# The Poisson's ratio, elastic constant C13, longitudinal speed of sound and shear modulus of crystals that contain silicon

With PET-OMAD-S in UPET, the Poisson's ratio, elastic constant C13, longitudinal speed of sound and shear modulus were calculated for 15 crystals that contain silicon, and the table collects the results.

```json
[
  {"crystal": "ZnSiBiAs", "structure": "R3m", "Poisson's ratio": 0.30, "C13 (GPa)": 21.78, "longitudinal speed of sound (km/s)": 3.6, "shear modulus (GPa)": 23},
  {"crystal": "SrPt2Si", "structure": "P6_222", "Poisson's ratio": 0.34, "C13 (GPa)": 102.03, "longitudinal speed of sound (km/s)": 4.2, "shear modulus (GPa)": 44},
  {"crystal": "Si2GeSn3", "structure": "I-4m2", "Poisson's ratio": 0.30, "C13 (GPa)": 43.74, "longitudinal speed of sound (km/s)": 4.3, "shear modulus (GPa)": 25},
  {"crystal": "HfSiGeC", "structure": "P3m1", "Poisson's ratio": 0.31, "C13 (GPa)": 44.22, "longitudinal speed of sound (km/s)": 5.0, "shear modulus (GPa)": 46},
  {"crystal": "SiS2", "structure": "P3_221", "Poisson's ratio": 0.27, "C13 (GPa)": 15.96, "longitudinal speed of sound (km/s)": 5.0, "shear modulus (GPa)": 19},
  {"crystal": "Nb2Si4Ge3C3", "structure": "P3m1", "Poisson's ratio": 0.35, "C13 (GPa)": 60.73, "longitudinal speed of sound (km/s)": 5.9, "shear modulus (GPa)": 38},
  {"crystal": "W3Si4", "structure": "I4/mmm", "Poisson's ratio": 0.22, "C13 (GPa)": 136.24, "longitudinal speed of sound (km/s)": 6.1, "shear modulus (GPa)": 154},
  {"crystal": "Nb2SiC", "structure": "P4/mmm", "Poisson's ratio": 0.31, "C13 (GPa)": 94.65, "longitudinal speed of sound (km/s)": 6.9, "shear modulus (GPa)": 90},
  {"crystal": "VWSi2C4", "structure": "P3m1", "Poisson's ratio": 0.34, "C13 (GPa)": 151.56, "longitudinal speed of sound (km/s)": 7.1, "shear modulus (GPa)": 76},
  {"crystal": "Co3NiSi4", "structure": "R3", "Poisson's ratio": 0.29, "C13 (GPa)": 146.34, "longitudinal speed of sound (km/s)": 7.4, "shear modulus (GPa)": 110},
  {"crystal": "V2SiC", "structure": "P4/mmm", "Poisson's ratio": 0.28, "C13 (GPa)": 88.53, "longitudinal speed of sound (km/s)": 8.1, "shear modulus (GPa)": 102},
  {"crystal": "Si3C", "structure": "P-3m1", "Poisson's ratio": 0.31, "C13 (GPa)": 80.65, "longitudinal speed of sound (km/s)": 8.1, "shear modulus (GPa)": 51},
  {"crystal": "Si13C", "structure": "R3", "Poisson's ratio": 0.25, "C13 (GPa)": 49.97, "longitudinal speed of sound (km/s)": 8.5, "shear modulus (GPa)": 60},
  {"crystal": "Si3Ge3N8", "structure": "P3", "Poisson's ratio": 0.27, "C13 (GPa)": 115.78, "longitudinal speed of sound (km/s)": 8.9, "shear modulus (GPa)": 107},
  {"crystal": "MoSiN2", "structure": "R-3m", "Poisson's ratio": 0.21, "C13 (GPa)": 138.41, "longitudinal speed of sound (km/s)": 9.3, "shear modulus (GPa)": 228}
]
```

Of the crystals listed, MoSiN2 has the highest longitudinal speed of sound, at 9.3 km/s, and ZnSiBiAs the lowest longitudinal speed of sound, at 3.6 km/s. Crystals with a higher shear modulus tend to have a higher longitudinal speed of sound as well.

A counterexample is W3Si4, whose shear modulus of 154 GPa is higher than the 60 GPa of Si13C, while its longitudinal speed of sound, 6.1 km/s, is lower than the 8.5 km/s found for Si13C. Nb2SiC and Si3C form another exception. Although the shear modulus of Nb2SiC is higher (90 GPa against 51 GPa), its longitudinal speed of sound is lower (6.9 km/s against 8.1 km/s).